Using PBE+D3(BJ) in GPAW, we calculated the effective hole mass, formation energy and minimum direct gap of 9 crystals that contain arsenic, and the results are listed below. For mean atomic mass, the formula is all that is needed, so this column is not a calculated property.

```
crystal     structure  hole mass (mₑ)  mean atomic mass (u)  formation energy (eV/atom)  minimum direct gap (eV)
LiAsBr4          C2/m             0.9                  66.9                     -1.0219                    2.180
SbAsI6             R3             0.9                 119.8                     -0.6085                    1.899
Al3As2P          P3m1             0.3                  43.6                     -0.4626                    2.187
Al3InAs2P2      P-4m2             0.3                  50.9                     -0.4123                    1.304
AsPN2Cl4           Cm             3.1                  34.5                     -0.3475                    2.991
AlGa2As3         P3m1             0.1                  65.2                     -0.3398                    0.754
CuBiAsCl          R3m             0.7                  95.7                     -0.1809                    0.684
Si2AsP             Cm             0.5                  40.5                     -0.0947                    0.752
AuBiAsCl          R3m             0.6                 129.1                     -0.0165                    1.009
```

At the top end of the minimum direct gap range sits AsPN2Cl4 with 2.991 eV, and at the bottom end sits CuBiAsCl with 0.684 eV. Crystals with a larger minimum direct gap tend to have a lower formation energy, though there are exceptions. Exceptions exist. Take AsPN2Cl4: its minimum direct gap, 2.991 eV, is larger than that of SbAsI6, 1.899 eV. Yet its formation energy, -0.3475 eV/atom, is higher than that of SbAsI6, -0.6085 eV/atom. Despite nearly matching minimum direct gap (2.180 eV for LiAsBr4, 2.187 eV for Al3As2P), the two differ clearly in formation energy, with -1.0219 eV/atom and -0.4626 eV/atom.